The following table gives calculated Fermi velocity and density of states near the Fermi level for 14 crystals that contain niobium. The calculations used mBEEF as implemented in VASP. Mean atomic masses in the table follow from the formulas and are not outputs of the calculations.

```
crystal	structure	mean Fermi velocity (×10⁵ m/s)	mean atomic mass (u)	DOS within 0.2 eV of the Fermi level (states/eV per atom)
NbAs	WC type	3.530	83.9	0.19
NbCo2Ru	P4/mmm	3.704	78.0	0.82
NbN	NiAs type	4.574	53.5	0.19
TiNbMo2	F-43m	5.330	83.2	1.03
TaNb	Cmmm	5.518	136.9	1.39
NbVMo2	P4/mmm	6.956	83.9	0.65
NbMo3	Immm	7.347	95.2	0.49
NbWMo2	F-43m	7.488	117.2	0.48
NbWMo2	P4/mmm	7.519	117.2	0.48
NbRe	Cmmm	7.562	139.6	0.55
TaNbW2	Heusler	7.682	160.4	0.62
TiNbN2	P4/mmm	8.043	42.2	0.45
NbMo	Cmmm	8.067	94.4	0.58
NbW	Cmmm	8.246	138.4	0.56
```

The density of states near the Fermi level does not follow the mean atomic mass in any evident manner here.